The following values of the band gaps refer to 8 crystals that contain scandium and were obtained from PBE calculations performed with SIESTA 5.4.2. The structural parameters on which these values rest were obtained in an earlier relaxation with PBEsol. The mean atomic mass is included for reference. It is derived from the composition, not calculated.

```
crystal	band gap (eV)	mean atomic mass (u)
LaScSb (I4/mmm)	0.00	102
Sc3Ta3Al2N2 (Amm2)	0.00	76
ScRu2BiO6 (P4/mmm)	0.00	55
Y2Sc2InN5 (I4mm)	0.26	45
LaSc2Ga3N6 (P3m1)	0.00	44
Sc3InN4 (P4/mmm)	0.28	38
Sc3InN4 (Pmmm)	0.68	38
ScGaN2 (C2/m)	1.17	36
```

Crystals with a higher mean atomic mass tend, on the whole, to have a smaller band gap. An exception is Y2Sc2InN5 compared with LaSc2Ga3N6: its mean atomic mass is higher, 45 u against 44 u, yet its band gap, 0.26 eV, is larger than the 0.00 eV of LaSc2Ga3N6.

Calculations with PBE typically yield band gaps below the measured ones.